**Crystals that contain aluminium: calculated formation energy, density of states near the Fermi level and mean nearest-neighbour distance**

Calculations with PBEsol in VASP provided the formation energy, density of states near the Fermi level and mean nearest-neighbour distance of the 11 crystals that contain aluminium listed here.

```
crystal      structure  formation energy (eV/atom)  DOS within 0.2 eV of the Fermi level (states/eV per atom)  mean nearest-neighbour distance (Å)
AlGaBSb3          P3m1                       0.206                                                       0.04                                 2.47
Al2GaBSb4         P3m1                       0.151                                                       0.06                                 2.52
AlCu4Ag3          Pmm2                       0.004                                                       0.28                                 2.63
AlCuAg            P3m1                      -0.033                                                       0.30                                 2.60
AlCu6Sn           Pmm2                      -0.099                                                       0.28                                 2.56
Al2GaCu2          P3m1                      -0.135                                                       0.31                                 2.46
AlGaAuP3          P3m1                      -0.208                                                       0.32                                 2.35
TiAl4Mo           Amm2                      -0.298                                                       0.65                                 2.66
AlCd3Pt3As        Pmm2                      -0.325                                                       0.28                                 2.70
Sc2Nb2Al3       P6/mmm                      -0.388                                                       0.64                                 2.68
Al3FeCo2Ni2       I4mm                      -0.480                                                       0.57                                 2.44
```

As a tendency, the density of states near the Fermi level is lower for the crystals with a higher formation energy. Al2GaCu2 and AlCd3Pt3As run against this tendency. The formation energy is -0.135 eV/atom for Al2GaCu2 and -0.325 eV/atom for AlCd3Pt3As, but the density of states near the Fermi level of Al2GaCu2, 0.31 states/eV per atom, is higher than that of AlCd3Pt3As, 0.28 states/eV per atom. Another case is TiAl4Mo, whose formation energy (-0.298 eV/atom) is higher than that of Al3FeCo2Ni2 (-0.480 eV/atom), while its density of states near the Fermi level (0.65 states/eV per atom) is higher than that of Al3FeCo2Ni2 (0.57 states/eV per atom). The 4 crystals that contain gallium have a mean density of states near the Fermi level of 0.18 states/eV per atom. For the others, the mean is 0.43 states/eV per atom.